Calculated elastic constant C13, elastic constant C44 and transverse speed of sound for 7 crystals that contain tantalum. Method: PET-MAD-S 1.6. Code: UPET.

```json
[
  {"crystal": "Ta4NbN5", "structure": "P-6m2", "C13 (GPa)": 85.86, "C44 (GPa)": 208.0, "transverse speed of sound (km/s)": 4.0},
  {"crystal": "TiTa2NbC4", "structure": "R3m", "C13 (GPa)": 166.98, "C44 (GPa)": 202.2, "transverse speed of sound (km/s)": 3.9},
  {"crystal": "TaMo2CN2", "structure": "P3m1", "C13 (GPa)": 134.00, "C44 (GPa)": 148.1, "transverse speed of sound (km/s)": 3.9},
  {"crystal": "Ta2NbSiC4", "structure": "P3m1", "C13 (GPa)": 165.35, "C44 (GPa)": 83.2, "transverse speed of sound (km/s)": 3.2},
  {"crystal": "TaAs", "structure": "P-62m", "C13 (GPa)": 101.03, "C44 (GPa)": 75.8, "transverse speed of sound (km/s)": 1.7},
  {"crystal": "Hf2TaSi3C6", "structure": "P3m1", "C13 (GPa)": 91.11, "C44 (GPa)": 49.3, "transverse speed of sound (km/s)": 3.4},
  {"crystal": "TaNbSe8", "structure": "P422", "C13 (GPa)": 6.14, "C44 (GPa)": 26.8, "transverse speed of sound (km/s)": 2.3}
]
```

The transverse speed of sound of Ta4NbN5 is the highest here, 4.0 km/s. That of TaAs is the lowest, 1.7 km/s. Where the elastic constant C44 is higher, the transverse speed of sound is mostly higher as well.

One case that does not fit: Ta2NbSiC4 against Hf2TaSi3C6. The elastic constant C44 of Ta2NbSiC4 is higher (83.2 GPa against 49.3 GPa). Its transverse speed of sound is lower (3.2 km/s against 3.4 km/s). Split the table. The 4 crystals that contain carbon have a mean transverse speed of sound of 3.6 km/s. The remaining ones have 2.7 km/s.